Computed density and volume per atom across crystals that contain silicon

Table of density and volume per atom, calculated with PBEsol+D3(BJ) in VASP, covering 6 crystals that contain silicon.

```
crystal	structure	density (g/cm³)	volume per atom (Å³)
NiSi	P2_13	6.7	10.81
Si3N4	P-43m	3.4	9.73
SiO	CsCl type	3.5	10.42
MoSi2	P6_222	6.5	12.86
WSi2	P6_222	10.3	12.95
TaSi2	P6_222	9.5	13.88
```

Of all entries, TaSi2 shows the largest volume per atom (13.88 Å³) and Si3N4 the smallest (9.73 Å³). The volume per atom broadly follows the density: a higher density usually comes with a larger volume per atom. NiSi goes against this: its density is higher than that of MoSi2 (6.7 g/cm³ against 6.5 g/cm³), yet its volume per atom of 10.81 Å³ is smaller than the 12.86 Å³ of MoSi2. Reminder: density is the average mass of an atom over the volume each atom occupies. In u and Å³ the conversion factor to g/cm³ is 1.6605.